# Distance to the site's neighbours and change in volume per atom of point defects in crystals that contain niobium

This table covers 14 point defects in crystals that contain niobium. For each, it gives the distance to the site's neighbours and change in volume per atom, calculated with MACE-MPA-0 in MACE 0.3.16.

```
crystal,crystal structure,defect,mean distance to neighbours (Å),change in volume (%)
LiNbO3,R-3,"Pb-doped, cell of 40 atoms",2.4822,6.089
HfNbO4,P-4m2,"Bi-doped, cell of 24 atoms",2.4329,4.559
Ta2NbN3,P-6m2,"S-doped, cell of 24 atoms",2.3564,3.407
NbVMoO8,Cm,12.5% F,2.1517,2.689
Ti2NbMoN4,P-3m1,"Sb-doped, cell of 32 atoms",2.2983,2.215
BaNb4O6,P4/mmm,"Sb-doped, cell of 33 atoms",2.2115,2.170
NaLiTaNbO6,R3,"Cd-doped, cell of 40 atoms",2.3476,1.984
Y2TaNbO8,C2,12.5% N,1.9309,1.420
NbCr2,cubic Laves,"Hf-doped, cell of 24 atoms",2.9383,0.835
Zr2HfNbN4,P-6m2,"O-doped, cell of 32 atoms",2.3095,0.119
Ta2NbIr,Heusler,12.5% Pd,2.8219,0.047
Nb2Si3C5,R3m,16.7% Ta,2.0894,-0.087
ScNb2VB4,Amm2,"Mn-doped, cell of 32 atoms",2.2579,-0.354
NbCoSb,half-Heusler,"As-doped, cell of 24 atoms",2.5274,-1.246
```

Here, knowing the distance to the site's neighbours says little about the change in volume per atom. For the 6 crystals that contain oxygen, the change in volume per atom averages 3.152 %. The remaining crystals average 0.617 %.